The following entries cover 13 point defects in crystals that contain caesium. Their maximum shift of a host atom and defect formation energy are calculated values, obtained with PBE in the unnamed code.

\begin{tabular}{lrrrr}
\hline
crystal & crystal structure & defect & max. shift of a host atom (Å) & defect formation energy (eV) \\
\hline
Cs2MoCl6 & Fm-3m & Cs interstitial, cell of 37 atoms & 1.9 & -1.7 \\
Cs2Rb2BrCl3 & Pmm2 & Rb interstitial, +0.8\% biaxial strain in the (100) plane, cell of 33 atoms & 1.8 & 2.6 \\
CsNaH2O2 & Pm & Na interstitial, cell of 49 atoms & 1.0 & 0.5 \\
Cs2Tl2Cl3F3 & R3m & Tl vacancy (site 2 of 2), cell of 29 atoms & 0.9 & 3.1 \\
CsCu2I3 & Cmcm & I vacancy (4-fold site), cell of 23 atoms & 0.5 & 2.2 \\
CsBi & P2\_1/c & Bi vacancy (site 3 of 4), cell of 31 atoms & 0.4 & 0.1 \\
CsCu2Br3 & Cmcm & Cs vacancy, cell of 23 atoms & 0.4 & 3.1 \\
Cs4TiGeCl12 & R-3m & Cl vacancy (next to 1 Ti), cell of 35 atoms & 0.4 & 2.1 \\
Cs2MnTe2 & Ibam & Te vacancy, cell of 29 atoms & 0.3 & 3.5 \\
CsKPdBr4 & Pmmm & Br vacancy, cell of 27 atoms & 0.3 & 2.0 \\
CsFeS2 & Immm & O interstitial, cell of 33 atoms & 0.2 & -0.9 \\
Cs2SnCl6 & Fm-3m & Cl vacancy, cell of 35 atoms & 0.2 & 2.0 \\
CsRbNi2Cl6 & P-6m2 & Cl vacancy (site 1 of 2), cell of 29 atoms & 0.2 & 1.8 \\
\hline
\end{tabular}

Of the crystals listed, the Te vacancy in Cs2MnTe2 has the highest defect formation energy, at 3.5 eV, and the Cs interstitial in Cs2MoCl6 the lowest, at -1.7 eV. Within this set, knowing the maximum shift of a host atom of a crystal says little about its defect formation energy.